**The mean nearest-neighbour distance, density and minimum direct gap of crystals of space group Pm**

VASP was used to compute the mean nearest-neighbour distance, density and minimum direct gap of 19 crystals of space group Pm with PBEsol. The table collects the results. One column needs no calculation. The mean atomic mass comes straight from the formula.

```
crystal,mean nearest-neighbour distance (Å),density (g/cm³),mean atomic mass (u),minimum direct gap (eV)
TiSi5N8,1.75,3.2,21,2.292
Y2GaBN4,1.82,5.6,39,1.824
MgZn2GeO4,1.97,4.8,36,2.116
MgZn2SnO4,2.00,5.2,42,1.646
Ti2SnPb3O9,2.03,8.4,65,2.182
CrCuSO,2.03,5.4,41,0.510
Zr2TiPb3O9,2.05,8.0,66,2.770
Sc3GaN4,2.06,4.3,33,1.393
Mg3Cd5O8,2.07,5.5,48,0.549
MgCdSn2O4,2.08,5.7,55,1.040
MgZnBi4O12,2.09,7.7,62,0.151
ZnCd3Sn2O8,2.11,7.4,55,0.557
La2LuScO6,2.13,6.2,59,3.610
LaLuY2O6,2.25,7.1,59,4.075
AlGaAsP,2.39,3.9,51,1.316
Zn4Te2SeS,2.43,5.4,78,0.340
Zr3HfS8,2.55,5.0,59,1.007
Cd6TeSe3S2,2.59,5.5,92,0.313
MgCd2HgTe4,2.80,5.8,120,0.607
```

At the top for mean nearest-neighbour distance stands MgCd2HgTe4, with 2.80 Å. At the bottom stands TiSi5N8, with 1.75 Å. Crystals with a larger mean nearest-neighbour distance mostly have a higher mean atomic mass as well. The rule is not strict, though. Not every crystal fits. AlGaAsP has a larger mean nearest-neighbour distance than Zr2TiPb3O9, 2.39 Å against 2.05 Å. Yet its mean atomic mass is lower, 51 u against 66 u.